### Calculated density of states near the Fermi level, maximum atomic spin moment and work function for films with (010) faces

Using VASP with PBEsol, we calculated the density of states near the Fermi level, maximum atomic spin moment and work function of 10 films with (010) faces. The table summarises these values.

```
crystal,crystal structure,film,DOS within 0.2 eV of the Fermi level (states/eV per atom),max. spin moment of an atom (μB),work function (eV)
SrFeCuO3(010),Amm2,7.9 Å,0.39,3.4,3.60
NaCoO2(010),Pmmn,4.3 Å,0.47,1.6,3.70
FeTe2(010),Pnnm,15.4 Å,0.62,1.5,4.79
ScMnNi2P2(010),Pmc2_1,20.6 Å,0.65,3.0,3.15
MnCoP(010),Pnma,5.1 Å,0.66,3.1,4.65
Fe2Ni3PdB3(010),–,"8 Å, Pd at the surface",0.70,1.8,4.52
CrFeAs2(010),Pmc2_1,18.1 Å,0.71,2.1,3.87
Fe3NiSi2(010),Amm2,5.8 Å,0.72,2.1,4.76
CoNiPt(010),Imm2,7.2 Å,1.40,1.9,5.03
CoPt2Rh(010),C2/m,4.0 Å,1.59,2.1,5.04
```

The highest density of states near the Fermi level in the table belongs to CoPt2Rh(010) (1.59 states/eV per atom). The lowest density of states near the Fermi level belongs to SrFeCuO3(010) (0.39 states/eV per atom). Crystals with a larger work function mostly have a higher density of states near the Fermi level as well, although this is a tendency rather than a strict rule. Compare FeTe2(010) with CrFeAs2(010). Although the work function of FeTe2(010) (4.79 eV) is larger than that of CrFeAs2(010) (3.87 eV), the density of states near the Fermi level of FeTe2(010) (0.62 states/eV per atom) is lower than that of CrFeAs2(010) (0.71 states/eV per atom). We see the same kind of departure when comparing NaCoO2(010) with ScMnNi2P2(010). Here NaCoO2(010) has the larger work function, 3.70 eV as opposed to 3.15 eV, and yet its density of states near the Fermi level (0.47 states/eV per atom) is lower than that of ScMnNi2P2(010) (0.65 states/eV per atom). If we separate out the 4 crystals that contain cobalt, their density of states near the Fermi level averages 1.03 states/eV per atom. For the rest, the average is 0.63 states/eV per atom.